This table covers 8 crystals that contain aluminium. Its columns hold the longitudinal speed of sound and elastic constant C33, which we obtain from MACE-MPA-0 calculations in MACE 0.3.16. We cannot tell from such calculations whether every crystal here can be made. A few of them exist only on paper.

| crystal | structure | longitudinal speed of sound (km/s) | C33 (GPa) |
|---|---|---|---|
| AlIn2RuO6 | R-3 | 5.9 | 173 |
| Al8InPb3 | P-3m1 | 3.0 | 52 |
| AlIn3As3N | P3m1 | 4.4 | 119 |
| AlSbO4 | I-4 | 3.3 | 31 |
| AlInAs2 | P-4m2 | 4.6 | 85 |
| TiAlRu | I4mm | 6.1 | 198 |
| LaYAl2O6 | P-3m1 | 6.3 | 269 |
| Zr3Al3Cu2Pt | P-62m | 5.1 | 169 |

Of all entries, LaYAl2O6 shows the highest elastic constant C33 (269 GPa), while AlSbO4 shows the lowest elastic constant C33 (31 GPa). Where the longitudinal speed of sound is higher, the elastic constant C33 tends to be higher too. AlSbO4 and Al8InPb3 break the tendency. The longitudinal speed of sound is higher for AlSbO4 (3.3 km/s, against 3.0 km/s), while the elastic constant C33 is lower for AlSbO4 (31 GPa, against 52 GPa).